### Computed maximum shift of a host atom and outward shift of the neighbours for cobalt vacancies

We calculate maximum shift of a host atom and outward shift of the neighbours for 9 cobalt vacancies with MACE-MPA-0, running MACE, and list the results below.

| crystal | crystal structure | defect | max. shift of a host atom (Å) | mean outward shift of neighbours (Å) |
|---|---|---|---|---|
| Cd3CoS4 | Amm2 | Co vacancy, cell of 31 atoms | 0.402 | 0.20 |
| CrFeCoSi | F-43m | Co vacancy, cell of 31 atoms | 0.283 | -0.13 |
| FeCo2Si | Heusler | Co vacancy, cell of 31 atoms | 0.238 | -0.13 |
| CoPdO2 | R-3m | Co vacancy, cell of 27 atoms | 0.172 | 0.17 |
| SrCo2As2 | I4/mmm | Co vacancy, cell of 24 atoms | 0.166 | -0.16 |
| CoPd | R-3m | Co vacancy, cell of 31 atoms | 0.124 | 0.03 |
| Al5Co2 | P6_3/mmc | Co vacancy (6-fold site), cell of 27 atoms | 0.100 | -0.09 |
| Fe4Co3Ni | I4/mmm | Co vacancy (site 1 of 2), cell of 31 atoms | 0.064 | -0.06 |
| CoIr | R-3m | Co vacancy, −1.5% biaxial strain in the (0001) plane, cell of 31 atoms | 0.021 | 0.00 |

The maximum shift of a host atom spans from 0.021 Å for the Co vacancy in CoIr to 0.402 Å for the Co vacancy in Cd3CoS4. For this set, knowing the maximum shift of a host atom tells us little about the outward shift of the neighbours.